Computed density of states near the Fermi level and density for crystals of space group R-3m

The table lists the calculated density of states near the Fermi level and density of 10 crystals of space group R-3m, obtained with PBEsol in Quantum ESPRESSO.

```
crystal     DOS within 0.2 eV of the Fermi level (states/eV per atom)  density (g/cm³)
LiCdO2                                                           1.10              5.8
Mo2As2O                                                          0.69              6.1
Ag2SeS                                                           0.49              7.3
In4AsP3                                                          0.49              6.2
Cu6Pt                                                            0.33             11.4
ZrNb3C4                                                          0.32              7.6
Zr2Ti2C3N                                                        0.25              6.1
Zr4WC5                                                           0.24              8.3
Tl4C3                                                            0.19             10.7
Al4NiIrRu2                                                       0.18              9.1
```

A higher density mostly goes with a lower density of states near the Fermi level. One exception is Cu6Pt, whose density (11.4 g/cm³) is higher than that of Zr4WC5 (8.3 g/cm³) while its density of states near the Fermi level (0.33 states/eV per atom) is higher than that of Zr4WC5 (0.24 states/eV per atom). The density ranges from 5.8 g/cm³ for LiCdO2 to 11.4 g/cm³ for Cu6Pt.